**Calculated band gaps of crystals that contain tellurium**

The following table covers 13 crystals that contain tellurium. Their band gaps are not measured values but results of PBE calculations that I carried out with GPAW. All structures had first been relaxed using PBEsol. The mean atomic mass follows directly from the formula and does not depend on the calculations.

| crystal | band gap (eV) | mean atomic mass (u) |
|---|---|---|
| ScAlTeC (R3m) | 0.67 | 52.9 |
| Sc2GeTe2Se2 (P1) | 0.00 | 82.2 |
| Pb4TeSe2S (P4mm) | 0.34 | 143.3 |
| ReWTeSe9 (P3m1) | 0.00 | 100.7 |
| MgAg2SiTe4 (I-4) | 0.88 | 97.3 |
| Cd2TeSe (Pmc2_1) | 0.61 | 107.8 |
| Cr5FeTe3Se3 (P3m1) | 0.00 | 78.0 |
| CdCu2SnTe2S2 (Fmm2) | 0.00 | 84.7 |
| Tl2CdGeTe4 (I-42m) | 0.00 | 138.0 |
| GeTe (rock salt) | 0.17 | 100.1 |
| NaBiTeSe (P3m1) | 0.82 | 109.6 |
| HgTe (zinc blende) | 0.00 | 164.1 |
| Cd4TeSeS2 (I-42m) | 0.70 | 90.0 |

Taking the 3 crystals that contain germanium as a group, I obtain a mean band gap of 0.06 eV, against 0.40 eV for all other entries. Across this set, the band gap gives no reliable indication of the mean atomic mass.